### Computed band gap and mean nearest-neighbour distance across crystals of space group I4/mcm

Each of the 14 crystals of space group I4/mcm in the table was calculated with PBEsol in CP2K, and the rows give the resulting band gap and mean nearest-neighbour distance.

<table>
<tr><th>crystal</th><th>band gap (eV)</th><th>mean nearest-neighbour distance (Å)</th></tr>
<tr><td>LiInTe2</td><td>0.3</td><td>2.9796</td></tr>
<tr><td>WSb2</td><td>0.0</td><td>2.8844</td></tr>
<tr><td>Al5Pt</td><td>0.0</td><td>2.6072</td></tr>
<tr><td>Al5Rh</td><td>0.0</td><td>2.5685</td></tr>
<tr><td>Al2Cu</td><td>0.0</td><td>2.5243</td></tr>
<tr><td>KHBr2</td><td>4.4</td><td>2.1376</td></tr>
<tr><td>KBrF4</td><td>3.0</td><td>2.0771</td></tr>
<tr><td>LaAlO3</td><td>3.3</td><td>2.0321</td></tr>
<tr><td>AlBiO3</td><td>1.3</td><td>2.0309</td></tr>
<tr><td>KHCl2</td><td>5.4</td><td>1.9804</td></tr>
<tr><td>LuAlO3</td><td>3.9</td><td>1.9489</td></tr>
<tr><td>ScAlO3</td><td>2.7</td><td>1.9108</td></tr>
<tr><td>CaB2C2</td><td>0.4</td><td>1.7664</td></tr>
<tr><td>KHF2</td><td>7.1</td><td>1.5499</td></tr>
</table>

For KHF2 7.1 eV, KHCl2 5.4 eV, KHBr2 4.4 eV, each step down the group brings a decrease in band gap. In most pairs of crystals, the one with the larger mean nearest-neighbour distance has the smaller band gap. KHBr2 and CaB2C2 go against this tendency: KHBr2 has the larger mean nearest-neighbour distance (2.1376 Å against 1.7664 Å), yet its band gap is larger, 4.4 eV against 0.4 eV. Averaged over the 3 crystals that contain hydrogen, the band gap is 5.6 eV, and over the remaining ones it is 1.4 eV.